## Computed elastic constant C33, volume per atom and elastic constant C12 of crystals of space group R-3m

For 18 crystals of space group R-3m, elastic constant C33, volume per atom and elastic constant C12 were calculated with PET-OMat-S in UPET and are tabulated below.

\begin{tabular}{lrrr}
\hline
crystal & C33 (GPa) & volume per atom (Å³) & C12 (GPa) \\
\hline
ZrTa6C7 & 488.2 & 11.45 & 165 \\
Hf4VN5 & 402.2 & 11.15 & 150 \\
Nb2Ru3 & 383.0 & 15.61 & 210 \\
CoNi6Pt & 377.2 & 11.57 & 163 \\
MnFe2Ni12Pd & 340.1 & 11.34 & 119 \\
CoPd6Pt & 300.4 & 15.05 & 145 \\
Ru6GeSn & 300.1 & 14.95 & 214 \\
NbMn & 291.0 & 14.96 & 141 \\
Ni3Cu3Si2 & 282.0 & 11.31 & 145 \\
TaNb & 206.3 & 18.76 & 209 \\
In2Co3 & 166.2 & 15.45 & 100 \\
NbMoSi2 & 143.2 & 16.36 & 103 \\
Mn2TeS & 107.5 & 19.09 & 32 \\
Ge5TeSe2S2 & 82.0 & 22.46 & 40 \\
Ge2TeSe & 78.1 & 24.88 & 24 \\
LiBiS2 & 65.5 & 21.72 & 31 \\
HgPbTe2 & 51.1 & 32.18 & 36 \\
RbBiTe2 & 38.8 & 39.95 & 12 \\
\hline
\end{tabular}

RbBiTe2 has the largest volume per atom (39.95 Å³), Hf4VN5 the smallest (11.15 Å³). Elastic constant C33 and volume per atom tend to move in opposite directions across the table. One departure: Nb2Ru3 exceeds Ni3Cu3Si2 in elastic constant C33 (383.0 GPa against 282.0 GPa), while its volume per atom of 15.61 Å³ is larger than the 11.31 Å³ of Ni3Cu3Si2.